In this exercise we examine 17 crystals of space group P3m1. The table reports their longitudinal speed of sound, elastic constant C33 and elastic constant C44, each calculated with r2SCAN as implemented in VASP.

\begin{tabular}{lrrr}
\hline
crystal & longitudinal speed of sound (km/s) & C33 (GPa) & C44 (GPa) \\
\hline
YScAlN3 & 8.66 & 450.4 & 127 \\
InAlN2 & 7.14 & 351.3 & 67 \\
Al3As2P & 6.62 & 163.4 & 42 \\
Ga3SbP2 & 5.32 & 157.5 & 41 \\
Al3SbP2 & 6.50 & 155.2 & 37 \\
SiSn & 5.16 & 147.3 & 33 \\
Ga3SbAs2 & 4.68 & 134.7 & 37 \\
Al2InSbAs2 & 4.80 & 126.3 & 29 \\
In2AsP & 4.50 & 125.1 & 26 \\
AlInSbAs & 4.45 & 120.5 & 24 \\
In3SbP2 & 4.30 & 111.3 & 25 \\
AlGa2Sb3 & 4.40 & 110.3 & 30 \\
Mg3HgSeS3 & 4.60 & 93.3 & 16 \\
Mg2HgSeS2 & 4.25 & 92.4 & 15 \\
MgHg2Te2S & 3.11 & 72.0 & 12 \\
MgSnPbTe3 & 3.46 & 70.3 & 31 \\
Sn3TeSeS & 3.16 & 31.5 & 22 \\
\hline
\end{tabular}

A higher elastic constant C33 is generally accompanied by a higher longitudinal speed of sound in this table. The tendency does not hold in every case. Compare AlInSbAs and Mg3HgSeS3: the former has the higher elastic constant C33 (120.5 GPa against 93.3 GPa), but its longitudinal speed of sound is lower (4.45 km/s against 4.60 km/s). The series Al3SbP2 6.50 km/s, Ga3SbP2 5.32 km/s, In3SbP2 4.30 km/s differs only in one element, taken from successive rows of the same group. Along it, the longitudinal speed of sound decreases throughout. If we separate the 3 crystals that contain tellurium from the rest, we find a mean longitudinal speed of sound of 3.24 km/s for them and of 5.38 km/s for the others.